### Values of density, lattice parameter a and density of states near the Fermi level for crystals of space group P4/mmm that contain germanium

For 17 crystals of space group P4/mmm that contain germanium, the table gives the density, lattice parameter a and density of states near the Fermi level, all calculated in GPAW 26.7.0 at the PBE level.

| crystal | density (g/cm³) | a (Å) | DOS within 0.2 eV of the Fermi level (states/eV per atom) |
|---|---|---|---|
| HfVGe2 | 8.44 | 3.7399 | 0.891 |
| TiTaGe2 | 9.46 | 2.9517 | 0.810 |
| Fe6PtGe | 9.96 | 3.7726 | 0.790 |
| Mn6GeSnC2 | 7.94 | 3.8470 | 0.759 |
| Fe6SiGe | 7.66 | 3.6174 | 0.726 |
| TaNbGe2 | 9.58 | 3.7158 | 0.702 |
| YMn2Ge2C | 7.05 | 3.9241 | 0.621 |
| Ti2SiGe | 5.34 | 2.8282 | 0.613 |
| HfNiGe5 | 8.03 | 3.9582 | 0.582 |
| NiRuGe2 | 9.36 | 3.0510 | 0.556 |
| WGeO4 | 8.94 | 3.4605 | 0.536 |
| FeGe2 | 7.52 | 2.8618 | 0.501 |
| Pt2SiGe | 12.82 | 2.9892 | 0.497 |
| LuIn2Ge | 8.73 | 4.3146 | 0.404 |
| HfGeN2 | 9.67 | 3.2233 | 0.354 |
| GeSiC2 | 5.44 | 2.9963 | 0.339 |
| WMoSi2Ge2 | 9.18 | 3.2801 | 0.161 |

At 0.891 states/eV per atom, the density of states near the Fermi level of HfVGe2 is the highest density of states near the Fermi level here. The lowest density of states near the Fermi level is that of WMoSi2Ge2, at 0.161 states/eV per atom. The density of states near the Fermi level doesn't follow the lattice parameter a in any obvious pattern across this table. Keep in mind that these results say nothing about whether each crystal can be made. Some are known only from calculations.